Collected here are 7 crystals of two elements together with their effective electron mass, effective hole mass and volume per atom, as calculated in VASP with SG4. The column with the mean atomic mass comes from the formula of each crystal, not from the calculations.

\begin{tabular}{lrrrr}
\hline
crystal & electron mass (mₑ) & mean atomic mass (u) & hole mass (mₑ) & volume per atom (Å³) \\
\hline
SiO2 (I-42d) & 0.56 & 20.0 & 2.812 & 15.543 \\
AlN (wurtzite) & 0.29 & 20.5 & 0.673 & 10.389 \\
Be2C (antifluorite) & 0.29 & 10.0 & 0.293 & 6.659 \\
AlAs (wurtzite) & 0.29 & 51.0 & 0.291 & 22.739 \\
Mg2C (antifluorite) & 0.25 & 20.2 & 0.328 & 13.257 \\
ZnTe (zinc blende) & 0.09 & 96.5 & 0.188 & 27.861 \\
ZnTe (P6\_422) & 0.06 & 96.5 & 0.117 & 24.943 \\
\hline
\end{tabular}

Of the crystals in the table, ZnTe (zinc blende) has the largest volume per atom, at 27.861 Å³, while Be2C has the smallest, at 6.659 Å³. On the whole, the mean atomic mass is higher where the volume per atom is larger, although the rule is not strict. Not every pair fits, however. Compared with AlN, SiO2 has the larger volume per atom, 15.543 Å³ against 10.389 Å³, and still its mean atomic mass of 20.0 u is lower than the 20.5 u of AlN.